# Elastic constant C11 and minimum direct gap of crystals that contain chlorine

This table records the elastic constant C11 and minimum direct gap obtained for 19 crystals that contain chlorine. All values were calculated with PBEsol in VASP 6.6.1. Calculations of this kind did not show whether all of these crystals can be made, and some exist only on paper.

| crystal | structure | C11 (GPa) | minimum direct gap (eV) |
|---|---|---|---|
| K3BrCl2 | I4/mmm | 29 | 4.67 |
| CsAuCl3 | I4/mmm | 30 | 0.61 |
| SrCl2 | fluorite | 73 | 5.34 |
| K4Br3Cl | Im-3m | 46 | 4.14 |
| LiCl | rock salt | 64 | 6.37 |
| YCl3 | ReO3 type | 105 | 4.41 |
| Tl2PtCl6 | Fm-3m | 30 | 1.52 |
| BaCl2 | fluorite | 57 | 5.48 |
| Ca3AsCl3 | Pm-3m | 98 | 1.66 |
| Ag3Cl2F | I4/mmm | 64 | 1.98 |
| BeCl2 | P3_121 | 31 | 6.53 |
| LaSc2S4Cl | P4/mmm | 96 | 0.68 |
| CsTiTlCl6 | P3m1 | 29 | 2.18 |
| AlAgCl4 | P-42c | 10 | 3.59 |
| In2BrCl | R-3m | 31 | 0.89 |
| Na2HCl | R-3m | 40 | 3.98 |
| Na4TlBrCl4 | R-3m | 39 | 3.84 |
| LiAsCl6 | R-3 | 26 | 1.25 |
| NaLiCl2 | P4/mmm | 53 | 5.45 |

At 6.53 eV, BeCl2 showed the largest minimum direct gap of the table. CsAuCl3 showed the smallest minimum direct gap, at 0.61 eV. No clear relation between minimum direct gap and elastic constant C11 was seen in this table.